### Potassium vacancies in crystals that contain oxygen: maximum gap near the Fermi level and defect formation energy

The table lists the maximum gap near the Fermi level and defect formation energy of 12 potassium vacancies in crystals that contain oxygen, calculated with PBEsol in Quantum ESPRESSO 7.5.

```json
[
  {"crystal": "KPd2O3", "crystal structure": "R-3m", "defect": "K vacancy, cell of 23 atoms", "max. gap near the Fermi level (eV)": 0.65, "defect formation energy (eV)": 2.7},
  {"crystal": "K2V2MnO7", "crystal structure": "P-42_1m", "defect": "K vacancy, cell of 23 atoms", "max. gap near the Fermi level (eV)": 0.68, "defect formation energy (eV)": 3.0},
  {"crystal": "K2Sn2O3", "crystal structure": "I2_13", "defect": "K vacancy, cell of 27 atoms", "max. gap near the Fermi level (eV)": 1.18, "defect formation energy (eV)": 2.6},
  {"crystal": "KYSO", "crystal structure": "Pmm2", "defect": "K vacancy, cell of 31 atoms", "max. gap near the Fermi level (eV)": 1.28, "defect formation energy (eV)": 2.3},
  {"crystal": "K3Ta2NbO9", "crystal structure": "P4/mmm", "defect": "K vacancy (site 2 of 2), cell of 29 atoms", "max. gap near the Fermi level (eV)": 1.52, "defect formation energy (eV)": 4.5},
  {"crystal": "K2TaNbO6", "crystal structure": "Fm-3m", "defect": "K vacancy, cell of 39 atoms", "max. gap near the Fermi level (eV)": 1.97, "defect formation energy (eV)": 4.4},
  {"crystal": "K3TaNb2O9", "crystal structure": "Amm2", "defect": "K vacancy (site 1 of 2), cell of 29 atoms", "max. gap near the Fermi level (eV)": 1.98, "defect formation energy (eV)": 4.6},
  {"crystal": "KNbO3", "crystal structure": "Amm2", "defect": "K vacancy, cell of 29 atoms", "max. gap near the Fermi level (eV)": 2.01, "defect formation energy (eV)": 4.6},
  {"crystal": "KH2Br3O", "crystal structure": "Pc", "defect": "K vacancy, cell of 27 atoms", "max. gap near the Fermi level (eV)": 2.20, "defect formation energy (eV)": 4.7},
  {"crystal": "KTaO3", "crystal structure": "cubic perovskite", "defect": "K vacancy, cell of 34 atoms", "max. gap near the Fermi level (eV)": 2.21, "defect formation energy (eV)": 4.5},
  {"crystal": "K2SnO3", "crystal structure": "Pnma", "defect": "K vacancy, cell of 23 atoms", "max. gap near the Fermi level (eV)": 2.40, "defect formation energy (eV)": 4.0},
  {"crystal": "KBe2BO3F2", "crystal structure": "R32", "defect": "K vacancy, cell of 35 atoms", "max. gap near the Fermi level (eV)": 6.53, "defect formation energy (eV)": 6.4}
]
```

No crystal in the table exceeds the defect formation energy of the K vacancy in KBe2BO3F2 (6.4 eV), and none falls below that of the K vacancy in KYSO (2.3 eV). A higher defect formation energy is, for most entries, accompanied by a larger maximum gap near the Fermi level. Compared with the K vacancy in K2SnO3, the K vacancy in K3TaNb2O9 combines a higher defect formation energy (4.6 eV versus 4.0 eV) with a smaller maximum gap near the Fermi level (1.98 eV versus 2.40 eV), contrary to the tendency stated above. Defect energies are for neutral defects, with atoms exchanged with the pure elements.